# Summary of maximum shift of a host atom and outward shift of the neighbours for germanium vacancies

Using LAMMPS 22 Jul 2025 with Tersoff, we calculated the maximum shift of a host atom and outward shift of the neighbours of 10 germanium vacancies. The table summarizes the values.

```
crystal	crystal structure	defect	max. shift of a host atom (Å)	mean outward shift of neighbours (Å)
Si11Ge3	R3m	Ge vacancy (next to 3 Ge and 1 Si), cell of 41 atoms	2.375	-0.6
SiGe	Cm	Ge vacancy (site 3 of 5), cell of 29 atoms	0.652	-0.1
Si3Ge2	R-3m	Ge vacancy (site 2 of 2), cell of 29 atoms	0.625	-0.1
Si9Ge	I-4m2	Ge vacancy, cell of 49 atoms	0.577	-0.5
SiGe15	P3m1	Ge vacancy (site 6 of 15), cell of 47 atoms	0.208	0.1
Si3Ge5	Cm	Ge vacancy (site 4 of 5), cell of 31 atoms	0.208	0.1
Ge	P6_3/mmc	Ge vacancy, +1.2% biaxial strain in the (0001) plane, cell of 35 atoms	0.150	0.1
Si2Ge	P-3m1	Ge vacancy, +1% biaxial strain in the (0001) plane, cell of 23 atoms	0.147	0.1
SiGe3	P-6m2	Ge vacancy (site 1 of 3), cell of 31 atoms	0.144	0.1
Si3Ge7	R3m	Ge vacancy (site 5 of 7), cell of 39 atoms	0.110	0.1
```

In most cases, a larger outward shift of the neighbours goes together with a smaller maximum shift of a host atom. Compare the Ge vacancy in SiGe and the Ge vacancy in Si9Ge: the outward shift of the neighbours is larger for the Ge vacancy in SiGe (-0.1 Å as opposed to -0.5 Å), yet the maximum shift of a host atom of the Ge vacancy in SiGe is larger, at 0.652 Å against 0.577 Å. Of the crystals in the table, the Ge vacancy in Si11Ge3 has the largest maximum shift of a host atom, at 2.375 Å, and the Ge vacancy in Si3Ge7 has the smallest, at 0.110 Å.